Band gap, density, formation energy and effective electron mass for crystals that contain sulfur

Below you will find 9 crystals that contain sulfur. Their band gap, density, formation energy and effective electron mass were computed with r2SCAN in the unnamed plane-wave code.

```json
[
  {"crystal": "Zn3Cd8HgSe10S2", "structure": "P1", "band gap (eV)": 1.10, "density (g/cm³)": 5.571, "formation energy (eV/atom)": -0.740, "electron mass (mₑ)": 0.102},
  {"crystal": "Ga2CuAgTe2S2", "structure": "C2", "band gap (eV)": 0.77, "density (g/cm³)": 5.407, "formation energy (eV/atom)": -0.457, "electron mass (mₑ)": 0.119},
  {"crystal": "Mg2Zn4Te3S3", "structure": "Cm", "band gap (eV)": 1.24, "density (g/cm³)": 4.331, "formation energy (eV/atom)": -0.888, "electron mass (mₑ)": 0.218},
  {"crystal": "LiIn2AgS4", "structure": "I-4", "band gap (eV)": 1.75, "density (g/cm³)": 4.134, "formation energy (eV/atom)": -0.874, "electron mass (mₑ)": 0.227},
  {"crystal": "SrZr2PbS6", "structure": "Pmm2", "band gap (eV)": 1.18, "density (g/cm³)": 4.275, "formation energy (eV/atom)": -1.622, "electron mass (mₑ)": 0.400},
  {"crystal": "BaHfS3", "structure": "P6_3/mmc", "band gap (eV)": 0.48, "density (g/cm³)": 5.369, "formation energy (eV/atom)": -2.103, "electron mass (mₑ)": 0.225},
  {"crystal": "Sr4TeS3", "structure": "Pm-3m", "band gap (eV)": 2.64, "density (g/cm³)": 3.927, "formation energy (eV/atom)": -2.290, "electron mass (mₑ)": 0.398},
  {"crystal": "GaAuSnS4", "structure": "I-4", "band gap (eV)": 1.27, "density (g/cm³)": 5.135, "formation energy (eV/atom)": -0.469, "electron mass (mₑ)": 0.194},
  {"crystal": "CdCu2SiSe2S2", "structure": "Fmm2", "band gap (eV)": 1.10, "density (g/cm³)": 4.916, "formation energy (eV/atom)": -0.560, "electron mass (mₑ)": 0.171}
]
```

Crystals with a higher density tend to have a smaller band gap, though not in every case. An example that breaks the pattern: Zn3Cd8HgSe10S2 (density 5.571 g/cm³, band gap 1.10 eV) and BaHfS3 (density 5.369 g/cm³, band gap 0.48 eV). Although the density of Zn3Cd8HgSe10S2 is higher, its band gap is larger. GaAuSnS4 is also an exception when compared with SrZr2PbS6. Its density is higher, 5.135 g/cm³ compared with 4.275 g/cm³, while its band gap is larger, 1.27 eV compared with 1.18 eV. Among these crystals, Sr4TeS3 has the largest band gap (2.64 eV) and BaHfS3 the smallest (0.48 eV).